Results for crystals of three elements: minimum optical phonon frequency, elastic constant C44, Poisson's ratio and volume per atom

The values of minimum optical phonon frequency, elastic constant C44, Poisson's ratio and volume per atom shown here for 11 crystals of three elements were obtained from calculations with MACE-MPA-0, run in MACE 0.3.16.

\begin{tabular}{lrrrrr}
\hline
crystal & structure & min. optical phonon at Γ (cm⁻¹) & C44 (GPa) & Poisson's ratio & volume per atom (Å³) \\
\hline
NiMoSi & half-Heusler & 173 & 46.80 & 0.39 & 14.58 \\
Co3Ni4Sn4 & P3m1 & 43 & 28.55 & 0.39 & 14.59 \\
Na2AgI3 & P-3m1 & 31 & 8.81 & 0.33 & 32.77 \\
MnZnO2 & P3m1 & 56 & 24.13 & 0.38 & 13.24 \\
AlCo2Rh & R-3m & 94 & 78.67 & 0.29 & 12.52 \\
MnAl2Ag & P4/mmm & 74 & 48.42 & 0.32 & 14.74 \\
MnCoPd & P3m1 & 49 & 40.55 & 0.33 & 13.54 \\
TiCrC2 & P4/mmm & 192 & 138.03 & 0.25 & 9.18 \\
Cr3AlN & Pm-3m & 80 & 51.65 & 0.35 & 11.28 \\
ZrHf3N4 & Pm-3m & 100 & 101.66 & 0.30 & 11.79 \\
Ti7TaC4 & R3m & 144 & 51.52 & 0.33 & 13.34 \\
\hline
\end{tabular}

Of all the entries, TiCrC2 reaches the highest elastic constant C44 and Na2AgI3 the lowest, with 138.03 GPa and 8.81 GPa respectively. On the whole, minimum optical phonon frequency and elastic constant C44 rise together in this table: where the minimum optical phonon frequency is higher, the elastic constant C44 is mostly higher too. The tendency does not hold for NiMoSi and AlCo2Rh. Although the minimum optical phonon frequency of NiMoSi is higher (173 cm⁻¹ compared with 94 cm⁻¹), its elastic constant C44 of 46.80 GPa is lower than the 78.67 GPa of AlCo2Rh.